Crystals that contain gallium: calculated band gap, formation energy and effective hole mass

The following table summarizes calculated band gap, formation energy and effective hole mass for 9 crystals that contain gallium. The calculations employed r2SCAN+D4 as implemented in the unnamed code. The mean atomic mass is fixed by the chemical formula and therefore does not depend on the calculations.

```
crystal       structure  band gap (eV)  formation energy (eV/atom)  mean atomic mass (u)  hole mass (mₑ)
Al2Ga3SbAs4         R3m           0.47                       -0.43                  68.5           0.178
Al3GaAs2P2          P-1           0.64                       -0.34                  45.3           0.208
GaAuS2            I-42d           0.41                       -0.50                  82.7           0.222
AlGa3As2P2          P-1           0.70                       -0.33                  56.0           0.243
Ga3InSe4         P2_1/m           1.23                       -0.66                  80.0           0.303
AlGaTeSe           P3m1           1.19                       -0.57                  75.8           0.352
ZnGa2CdCu2S6         P1           0.87                       -0.80                  53.1           0.491
ZnGaCuS3             Cm           1.01                       -0.84                  49.1           0.517
Al2GaInS6            R3           2.27                       -1.02                  43.1           0.660
```

The largest effective hole mass in the table, 0.660 mₑ, belongs to Al2GaInS6, and the smallest, 0.178 mₑ, to Al2Ga3SbAs4. The effective hole mass generally runs counter to the formation energy, being smaller in crystals whose formation energy is higher. One departure from the trend concerns AlGa3As2P2 and Al2Ga3SbAs4: the formation energy of AlGa3As2P2 is higher (-0.33 eV/atom versus -0.43 eV/atom), yet its effective hole mass (0.243 mₑ) is larger than that of Al2Ga3SbAs4 (0.178 mₑ). The mean effective hole mass is 0.473 mₑ for the 4 crystals that contain sulfur and 0.257 mₑ for all others.